Table of net spin moments per atom for crystals of four elements

For 12 crystals of four elements, r2SCAN calculations in VASP 6.6.1 yield the net spin moments per atom shown in the table. These calculations use structures previously relaxed with PBE+U. The calculations do not produce the mean atomic mass. The formula determines it.

```
crystal      structure  net moment per atom (μB)  mean atomic mass (u)
Rb2NaNiF6        Fm-3m                     0.100                  36.7
Al2Ni2Bi2O9       Pbam                     0.133                  48.9
MnAg2Ge2O6        Fdd2                     0.454                  46.5
Cs4MnGe2O7         P-1                     0.357                  60.3
NaMn3O2F6       P2_1/c                     1.000                  27.8
Ni2BiSbO6           R3                     0.000                  54.4
KMnBe3F9         P-6c2                     0.357                  20.9
Li3VP2O8          C2/m                     0.143                  18.7
Ni3Bi2SbO9        C2/m                     0.333                  57.3
Nb2MnCd2O8        C2/c                     0.000                  45.7
LiAlFeF6          P321                     0.444                  22.6
NbVZn2O7          Ima2                     0.000                  35.1
```

With a mean atomic mass of 46.5 u for MnAg2Ge2O6 and 45.7 u for Nb2MnCd2O8, the two match closely, yet their net spin moments per atom differ clearly: 0.454 μB against 0.000 μB. The mean atomic mass gives no useful indication of the net spin moment per atom here. Crystals that contain fluorine, 4 in all, average 0.475 μB in net spin moment per atom, against 0.177 μB for the remainder.